### Films with (110) faces: calculated surface energy, ionisation energy and band gap

I calculated surface energy, ionisation energy and band gap for 16 films with (110) faces with PBEsol, using the unnamed code. The results are collected in the table below.

<table>
<tr><th>crystal</th><th>crystal structure</th><th>film</th><th>surface energy (J/m²)</th><th>ionisation energy (eV)</th><th>band gap (eV)</th></tr>
<tr><td>HgTe(110)</td><td>zinc blende</td><td>9.3 Å</td><td>0.2</td><td>4.9</td><td>0.625</td></tr>
<tr><td>Sc2Si2O7(110)</td><td>C2/m</td><td>15.2 Å</td><td>1.0</td><td>7.2</td><td>4.112</td></tr>
<tr><td>Ga2AsP(110)</td><td>I-42d</td><td>13.7 Å</td><td>0.8</td><td>5.1</td><td>0.738</td></tr>
<tr><td>LaNiBi(110)</td><td>half-Heusler</td><td>9.4 Å</td><td>1.0</td><td>3.4</td><td>0.380</td></tr>
<tr><td>ThSiO4(110)</td><td>I4_1/amd</td><td>10.1 Å</td><td>1.2</td><td>7.1</td><td>4.238</td></tr>
<tr><td>GaN(110)</td><td>zinc blende</td><td>6.4 Å</td><td>1.9</td><td>5.9</td><td>1.648</td></tr>
<tr><td>InAs(110)</td><td>zinc blende</td><td>19.4 Å</td><td>0.6</td><td>4.8</td><td>0.334</td></tr>
<tr><td>SiO2(110)</td><td>rutile</td><td>8.9 Å</td><td>1.4</td><td>7.7</td><td>3.573</td></tr>
<tr><td>PbSe(110)</td><td>rock salt</td><td>17.5 Å</td><td>0.4</td><td>4.7</td><td>0.627</td></tr>
<tr><td>LiH(110)</td><td>rock salt</td><td>4.2 Å</td><td>0.9</td><td>3.9</td><td>2.543</td></tr>
<tr><td>AlN(110)</td><td>zinc blende</td><td>4.6 Å</td><td>2.5</td><td>5.2</td><td>1.622</td></tr>
<tr><td>CuI(110)</td><td>zinc blende</td><td>6.3 Å</td><td>0.1</td><td>4.8</td><td>0.839</td></tr>
<tr><td>MgZnTe2(110)</td><td>I-42d</td><td>15.5 Å</td><td>0.3</td><td>5.5</td><td>2.019</td></tr>
<tr><td>BeSnP2(110)</td><td>I-42d</td><td>3.8 Å</td><td>0.8</td><td>5.4</td><td>0.971</td></tr>
<tr><td>ZrO2(110)</td><td>P2_1/c</td><td>10.9 Å</td><td>1.4</td><td>5.9</td><td>3.722</td></tr>
<tr><td>HC2N3(110)</td><td>Cmc2_1</td><td>7.7 Å</td><td>0.4</td><td>6.6</td><td>3.015</td></tr>
</table>

The largest band gap in the table belongs to ThSiO4(110) (4.238 eV), the smallest to InAs(110) (0.334 eV). As a rule, the band gap is larger where the ionisation energy is higher, though not in every case. An exception is Ga2AsP(110): its ionisation energy (5.1 eV) is higher than that of LiH(110) (3.9 eV), yet its band gap (0.738 eV) is smaller than that of LiH(110) (2.543 eV). Among the entries, 4 crystals contain oxygen. Their mean band gap comes to 3.911 eV, while the remaining crystals give 1.280 eV.